Calculated band gaps of crystals that contain gallium

For 7 crystals that contain gallium, this entry gives band gaps as obtained from PBE calculations in Quantum ESPRESSO. Relaxed structures served as input, obtained beforehand with PBEsol. Mean atomic masses in the table come directly from the formulas, not from the calculations.

```
crystal      structure  mean atomic mass (u)  band gap (eV)
Sc2Al2GaAs5       Imm2                    59            1.1
Cs4GaPCl12        R-3m                    59            0.7
ScGaIn4N6         C2/m                    55            0.5
Sc5GaN6           C2/m                    32            0.3
Ga3In3Sb2P4         Cm                    77            0.2
Ga4Sb3As           R3m                    90            0.0
Ga2In2Sb3P         R3m                    96            0.0
```

Crystals with a higher mean atomic mass tend to have a smaller band gap. Sc2Al2GaAs5 runs against this tendency: its mean atomic mass of 59 u is higher than that of Sc5GaN6 (32 u), yet its band gap, 1.1 eV, is larger than the 0.3 eV of Sc5GaN6. Split by whether they contain antimony, the crystals give mean band gaps of 0.1 eV for the 3 that do and 0.7 eV for the others.